# Crystals of four elements: minimum direct gap and effective hole mass

This section reports the minimum direct gap and effective hole mass of 11 crystals of four elements. The values were computed at the rev-vdW-DF2 level using VASP 6.6.1. The crystal structures had been relaxed with r2SCAN before these calculations. Mean atomic masses are taken from the formula of each crystal.

| crystal | structure | mean atomic mass (u) | minimum direct gap (eV) | hole mass (mₑ) |
|---|---|---|---|---|
| Lu2ScAlO6 | C2/m | 51.79 | 3.9 | 1.235 |
| BaHf2SnO6 | P4/mmm | 70.90 | 3.0 | 0.533 |
| SrCaTi2O6 | I4mm | 31.94 | 1.9 | 1.240 |
| AlGa3InP5 | R3m | 50.58 | 1.0 | 0.275 |
| Ga2InBN4 | P3m1 | 40.14 | 1.0 | 0.463 |
| AlGa3InN5 | R3m | 42.10 | 0.8 | 0.495 |
| Ti2GaPt2Sb | I-42d | 112.90 | 0.7 | 0.851 |
| Al2CuAsSe2 | I-4m2 | 58.40 | 0.7 | 0.329 |
| YScInN3 | I4mm | 48.45 | 0.7 | 0.384 |
| MgZn5Te5S | P3m1 | 85.11 | 0.6 | 0.246 |
| Zn2CdHgS4 | R3m | 71.50 | 0.5 | 0.279 |

The effective hole mass ranges from 0.246 mₑ for MgZn5Te5S to 1.240 mₑ for SrCaTi2O6. The table shows a tendency for the effective hole mass to grow as the minimum direct gap grows.

AlGa3InP5 and Ti2GaPt2Sb run against this tendency. AlGa3InP5 has the larger minimum direct gap (1.0 eV against 0.7 eV), yet its effective hole mass is smaller (0.275 mₑ against 0.851 mₑ). The mean effective hole mass is 1.003 mₑ for the 3 crystals that contain oxygen. It is 0.415 mₑ for all other crystals in the table.